Band gap, electron affinity and mean nearest-neighbour distance for a set of films that contain arsenic

For each of 10 films that contain arsenic, band gap, electron affinity and mean nearest-neighbour distance are given. These were obtained with PBEsol, run in the unnamed code.

| crystal | crystal structure | film | band gap (eV) | electron affinity (eV) | mean nearest-neighbour distance (Å) |
|---|---|---|---|---|---|
| In5Sb2AsP2(11-20) | R3m | 8.7 Å | 0.9 | 3.976 | 2.62 |
| GaIn2As3(11-20) | P3m1 | 8.4 Å | 1.0 | 3.999 | 2.53 |
| CdGeAs2(110) | I-42d | 12.6 Å | 0.6 | 4.408 | 2.47 |
| Ga3AlAs4(11-20) | R3m | 6.0 Å | 0.2 | 4.942 | 2.44 |
| Al3In3SbAs3P2(10-10) | P31m | 6.2 Å | 0.8 | 4.472 | 2.44 |
| AlAuAsBr(010) | Cc | 18.2 Å | 1.6 | 3.594 | 2.43 |
| In4As2PN(11-20) | R3m | 4.1 Å | 1.6 | 3.815 | 2.37 |
| KAg2AsO4(100) | I-42m | 8.8 Å | 0.6 | 4.656 | 1.96 |
| Mg2As2O7(110) | C2/m | 5.1 Å | 3.4 | 4.243 | 1.75 |
| AlAsN2O(010) | Cc | 8.7 Å | 2.1 | 4.272 | 1.73 |

Where the band gap is larger, the electron affinity is usually smaller. Against this trend, the electron affinity of AlAsN2O(010) (4.272 eV) is larger than that of In5Sb2AsP2(11-20) (3.976 eV), even though the band gap of AlAsN2O(010) (2.1 eV) is larger than that of In5Sb2AsP2(11-20) (0.9 eV). Of all entries, Ga3AlAs4(11-20) has the largest electron affinity (4.942 eV) and AlAuAsBr(010) the smallest (3.594 eV).